# Computed densities for crystals that contain oxygen

For 18 crystals that contain oxygen, the densities were computed with r2SCAN using VASP, and the results are given in the table. No calculation is involved in the mean atomic mass, which is obtained from the formula of each crystal.

```
crystal,structure,density (g/cm³),mean atomic mass (u)
YNbPb2O6,P4/mmm,7.81,69.22
Ba2CeSnO6,P4/mmm,6.60,62.95
KBaHf2O6,Fm-3m,7.31,62.94
Sr2SnPbO6,P4/mmm,6.89,59.71
LaZnO2,P4/mmm,7.07,59.07
SrCaHf2O6,P4/mmm,7.06,58.07
LaScTa2O8,P2,7.26,56.15
Sr2ZrHfO6,C2/m,6.52,54.09
RbHgCO3F,P-6m2,5.63,52.15
MgZnCd2O4,Pmmm,6.74,47.31
ZrHfSiSnO8,Pmm2,6.28,45.38
ReMo2O9,P-3m1,5.34,43.51
GeSnO4,Cmmm,6.59,42.56
Zr2GeO6,I4/mmm,6.21,39.01
Nb3VO8,Pmmm,5.50,38.14
ZrSiO4,Cmmm,4.93,30.55
CaCO3,P321,2.68,20.02
NaLiO2,P4/mmm,2.38,15.48
```

At 7.81 g/cm³, YNbPb2O6 has the highest density in the table, and NaLiO2, at 2.38 g/cm³, has the lowest. Across the table, the density is usually higher where the mean atomic mass is higher. The tendency does not hold for Ba2CeSnO6 and LaScTa2O8: Ba2CeSnO6 has the higher mean atomic mass of the two, 62.95 u against 56.15 u, but its density, 6.60 g/cm³, is lower than that of LaScTa2O8, 7.26 g/cm³. Volume per atom explains why Ba2CeSnO6 is less dense than LaScTa2O8 even with heavier atoms. The values are 15.8 Å³ for Ba2CeSnO6 and 12.8 Å³ for LaScTa2O8.